Volume per atom and density of crystals of space group P2_1

The volume per atom and density given here for 16 crystals of space group P2_1 are results of PBEsol calculations run in SIESTA 5.4.2. The mean atomic mass is given by the composition and needs no calculation.

\begin{tabular}{lrrr}
\hline
crystal & volume per atom (Å³) & mean atomic mass (u) & density (g/cm³) \\
\hline
CoNiSi2 & 10.8 & 43.45 & 6.68 \\
GaFe2P & 11.5 & 53.10 & 7.69 \\
CoPdSi2 & 12.2 & 55.38 & 7.52 \\
NiPdSi2 & 12.7 & 55.32 & 7.25 \\
CrMoSi2 & 13.1 & 51.03 & 6.47 \\
GaRu2P & 13.6 & 75.71 & 9.25 \\
WMoO6 & 13.6 & 46.97 & 5.74 \\
InCo2P & 13.6 & 65.91 & 8.03 \\
GaOs2P & 14.0 & 120.29 & 14.23 \\
InCo2As & 14.1 & 76.90 & 9.06 \\
InCo2Sb & 15.4 & 88.61 & 9.57 \\
Zr2HfTiSi4 & 16.6 & 65.14 & 6.53 \\
InNiCuSb & 17.0 & 89.70 & 8.77 \\
FeWSn2 & 17.6 & 119.28 & 11.26 \\
Pd2TeSe3 & 20.7 & 96.23 & 7.74 \\
Si3Ge3Sn2 & 24.8 & 67.45 & 4.52 \\
\hline
\end{tabular}

Of all entries, Si3Ge3Sn2 has the largest volume per atom (24.8 Å³) and CoNiSi2 the smallest volume per atom (10.8 Å³). The mean atomic mass and the volume per atom tend to rise together across the table.

GaOs2P has a higher mean atomic mass than Si3Ge3Sn2, 120.29 u against 67.45 u. Its volume per atom is nevertheless smaller, 14.0 Å³ against 24.8 Å³. Another exception concerns CoPdSi2 and WMoO6. The mean atomic mass of CoPdSi2 is higher (55.38 u against 46.97 u), but its volume per atom is smaller (12.2 Å³ against 13.6 Å³ for WMoO6).